Computed maximum zone-centre phonon frequency without LO shift and volume per atom for crystals that contain arsenic

For 19 crystals that contain arsenic, the table gives the maximum zone-centre phonon frequency without LO shift and volume per atom as obtained from SevenNet-0+D3(BJ) calculations carried out with SevenNet 0.13.0. Unlike the other columns, the mean atomic mass needs no calculation. It is fixed by the formula alone.

| crystal | mean atomic mass (u) | max. phonon at Γ, no LO shift (cm⁻¹) | volume per atom (Å³) |
|---|---|---|---|
| Al4SbAs3 (Cm) | 57 | 328.00 | 24.1 |
| In2BiAs (P-4m2) | 128 | 190.66 | 33.2 |
| In5As4P (R3m) | 90 | 313.78 | 27.8 |
| Ga2AsP (R3m) | 61 | 346.13 | 21.4 |
| Al2AsNO8 (P222) | 23 | 969.08 | 14.5 |
| Si3Ge3As2P4 (Cm) | 48 | 454.12 | 21.0 |
| SiPbAs2 (R3m) | 96 | 387.92 | 26.8 |
| Na3As (Fm-3m) | 36 | 184.02 | 21.5 |
| GaSbAs2 (R3m) | 85 | 239.78 | 27.4 |
| Ga8As3P5 (Pm) | 59 | 337.03 | 21.1 |
| Sb3AsTe3Se3 (R3m) | 106 | 192.72 | 28.0 |
| AuBiAsI (R3m) | 152 | 249.86 | 33.4 |
| AlInSbAs (Pmm2) | 85 | 311.44 | 28.6 |
| AuBiAsCl (R3m) | 129 | 258.25 | 29.0 |
| Ga4SbAsP2 (Pmm2) | 67 | 332.29 | 22.4 |
| AlHgAsSe (R3m) | 95 | 319.40 | 25.5 |
| Al3As2P (I-4m2) | 44 | 406.37 | 21.9 |
| In5Sb4As (Imm2) | 114 | 190.98 | 33.6 |
| Mg2AsBr (R3m) | 51 | 315.07 | 28.0 |

The largest volume per atom in the table belongs to In5Sb4As (33.6 Å³), the smallest to Al2AsNO8 (14.5 Å³). If the crystals are compared in pairs, the one with the higher mean atomic mass mostly has the larger volume per atom too.

AlHgAsSe and Mg2AsBr show that the rule can fail. The mean atomic mass is higher for AlHgAsSe (95 u) than for Mg2AsBr (51 u), whereas the volume per atom is smaller for AlHgAsSe (25.5 Å³) than for Mg2AsBr (28.0 Å³). Among the entries, 3 crystals contain bismuth. Their volume per atom averages 31.9 Å³, while the others average 24.6 Å³.